A table of 7 crystals that contain cobalt is given below, with the degree of spin polarisation near the Fermi level, maximum atomic spin moment and Fermi velocity of each. These quantities were computed with optB88-vdW, and VASP was used for the calculations. For the relaxation of the crystal structures, which was done before these calculations, PBE had been used.

```
crystal,structure,degree of spin polarisation (%),max. spin moment of an atom (μB),mean Fermi velocity (×10⁵ m/s)
MnCoNi2,F-43m,52,3.12,1.411
FeCoNi2,F-43m,70,2.66,2.125
CoNiCu,Fmm2,73,1.67,2.514
MnCoRu2,Imm2,3,2.72,2.558
MnFe2Co,Imm2,26,2.28,2.627
FeCo2,CdI2 type,63,2.46,2.933
CoIrRu,Imm2,14,0.68,3.693
```

As a rule, crystals with a higher Fermi velocity are seen to have a smaller maximum atomic spin moment, although there are exceptions. The trend does not hold everywhere. Compared with CoNiCu, FeCo2 has a higher Fermi velocity (2.933 ×10⁵ m/s against 2.514 ×10⁵ m/s), but its maximum atomic spin moment is larger (2.46 μB against 1.67 μB).